Change in volume per atom and distance to the site's neighbours for a set of point defects in crystals that contain arsenic

This table covers 14 point defects in crystals that contain arsenic. Its columns show the change in volume per atom and distance to the site's neighbours. Each value is the result of a calculation with PET-OMat-S+D3(BJ), done in UPET.

| crystal | crystal structure | defect | change in volume (%) | mean distance to neighbours (Å) |
|---|---|---|---|---|
| Ga3In2As5 | R3m | Cd-doped, cell of 30 atoms | -0.5 | 2.59 |
| Al6SbAsP4 | Cm | Si-doped, cell of 36 atoms | 0.7 | 2.40 |
| B2SbAs | R3m | Ge-doped, cell of 28 atoms | -1.9 | 2.08 |
| AlAs | Imm2 | Pb-doped, −1.5% biaxial strain in the (110) plane, cell of 32 atoms | 1.2 | 2.69 |
| AlGaSbAs | Pmm2 | 25% Ti, −3% biaxial strain in the (001) plane | 0.8 | 2.57 |
| Al4Ga2As3P3 | P3m1 | Be-doped, cell of 48 atoms | -1.1 | 2.23 |
| BAs | I-4m2 | 6.25% C, −0.8% biaxial strain in the (001) plane | -0.4 | 2.05 |
| RuAs2 | Pnnm | Ir-doped, cell of 24 atoms | 0.2 | 2.49 |
| K2SnAs2S6 | P-3 | 16.7% Cl | 5.9 | 2.83 |
| Ga6As5P | P3m1 | In-doped, cell of 36 atoms | 1.2 | 2.57 |
| InAs | I-4m2 | 25% Cd, −1.5% biaxial strain in the (001) plane | -0.2 | 2.63 |
| Al2AsP | R3m | Mg-doped, +0.5% biaxial strain in the (0001) plane, cell of 28 atoms | 0.7 | 2.53 |
| Al3GaSb3As | R3m | 16.7% Sn | 0.3 | 2.63 |
| AlGa2Sb2As | Cmc2_1 | 25% Te | 1.9 | 2.75 |

In most cases, the crystal with the larger change in volume per atom also has the larger distance to the site's neighbours. The tendency does not hold for Si-doped Al6SbAsP4 and Cd-doped Ga3In2As5. With 0.7 % against -0.5 %, Si-doped Al6SbAsP4 has the larger change in volume per atom, but with 2.40 Å against 2.59 Å, its distance to the site's neighbours is smaller. K2SnAs2S6 with 16.7% Cl has the largest change in volume per atom in the table, at 5.9 %. Ge-doped B2SbAs has the smallest, at -1.9 %.